Below are mean nearest-neighbour distance and surface energy of 9 films with (100) faces that contain oxygen. The values come from MACE-MPA-0 calculations run in MACE.

```
crystal          crystal structure    film  mean nearest-neighbour distance (Å)  surface energy (J/m²)
CdSO4(100)                  Pmn2_1  13.2 Å                                 1.62                   0.37
GeO2(100)                   rutile  13.3 Å                                 1.88                   0.90
MgGeO3(100)                   C2/m  11.6 Å                                 1.88                   0.68
Al3Cu2AgO6(100)               C2/m  19.4 Å                                 1.89                   2.28
NbGaO4(100)                   Cmmm   9.8 Å                                 1.93                   1.54
Mg3Zn2O5(100)                 C2/m  13.0 Å                                 2.04                   2.20
In2O3(100)                    C2/m  12.9 Å                                 2.10                   0.51
KLaPdO3(100)                  C2/m   6.5 Å                                 2.28                   0.52
LaCuSeO(100)                P4/nmm   4.0 Å                                 2.34                   0.55
```

The table gives no clear connection between surface energy and mean nearest-neighbour distance.